The table lists the outward shift of the neighbours and defect formation energy of 13 point defects in crystals that contain silicon, calculated with MACE-MPA-0 in MACE 0.3.16.

| crystal | crystal structure | defect | mean outward shift of neighbours (Å) | defect formation energy (eV) |
|---|---|---|---|---|
| V3Si | Pm-3n | V-on-Si antisite, cell of 32 atoms | 0.01 | 2.364 |
| Si3SnO8 | C2/m | Si vacancy (site 2 of 2), cell of 47 atoms | 0.15 | 11.887 |
| W2MoSi6 | C222 | Si vacancy (next to 3 Mo, 5 Si and 2 W), cell of 35 atoms | -0.05 | 1.091 |
| ZnSiO3 | R-3 | Zn-on-Si antisite, cell of 40 atoms | 0.21 | 6.276 |
| NiPdSi | P-62m | Si vacancy (next to 6 Ni and 3 Pd), cell of 26 atoms | -0.03 | 2.930 |
| Mg2SiGeO6 | R3 | Ge-on-Si antisite, cell of 40 atoms | 0.08 | 2.936 |
| Si5GeN8 | Pm | Si vacancy (site 3 of 5), cell of 27 atoms | 0.38 | 10.199 |
| MgSiO3 | Pnma | O vacancy (next to 2 Si), cell of 39 atoms | 0.12 | 6.619 |
| SiGeSn2O8 | Pmmm | O vacancy (next to 1 Si), cell of 23 atoms | 0.34 | 3.885 |
| Si7Sn | P-43m | Si-on-Sn antisite, cell of 64 atoms | -0.18 | -0.720 |
| Si5Ge6Sn | Cm | Sn-on-Ge antisite (site 5 of 6), cell of 36 atoms | 0.14 | 0.295 |
| SiGe5 | R3 | Si vacancy (site 1 of 2), cell of 23 atoms | -0.26 | 2.073 |
| YScSiO5 | C2 | O vacancy (site 2 of 10), cell of 31 atoms | 0.16 | 6.843 |

Of the crystals in the table, the Si vacancy in Si5GeN8 has the largest outward shift of the neighbours (0.38 Å) and the Si vacancy in SiGe5 the smallest outward shift of the neighbours (-0.26 Å). The outward shift of the neighbours mostly increases together with the defect formation energy. Compared with the Sn-on-Ge antisite in Si5Ge6Sn, the Si vacancy in NiPdSi has a higher defect formation energy (2.930 eV against 0.295 eV) but a smaller outward shift of the neighbours (-0.03 Å against 0.14 Å), contrary to the trend. The 6 crystals that contain oxygen have a mean outward shift of the neighbours of 0.18 Å, compared with 0.00 Å for the others.

Energies are given for neutral defects, with the pure elements as the source and sink of exchanged atoms.